## Notes on films with (101) faces: density of states near the Fermi level and work function

This table gives the density of states near the Fermi level and work function of 9 films with (101) faces. The values are results of calculations with r2SCAN in VASP.

```
crystal,crystal structure,film,DOS within 0.2 eV of the Fermi level (states/eV per atom),work function (eV)
BaIr2B2(101),I4/mmm,3.7 Å,0.5,4.293
Th2Ag(101),I4/mcm,4.5 Å,1.1,3.227
TiSb2(101),I4/mcm,6.5 Å,0.6,4.451
IrO2(101),rutile,10.3 Å,0.5,5.362
V5S4(101),I4/m,11.8 Å,0.6,3.795
Cr2In(101),I4/mmm,8.6 Å,0.7,3.668
Ti2Pd(101),I4/mmm,5.9 Å,1.2,3.491
Ta5W4Mo(101),P4/mmm,12.6 Å,0.7,4.004
ZrH(101),P4_2/mmc,5.4 Å,1.0,3.913
```

Crystals with a larger work function tend to have a lower density of states near the Fermi level. The rule is not strict. Ta5W4Mo(101) is an exception. Its work function is larger than that of V5S4(101) (4.004 eV against 3.795 eV). Yet its density of states near the Fermi level, 0.7 states/eV per atom, is higher than that of V5S4(101), 0.6 states/eV per atom.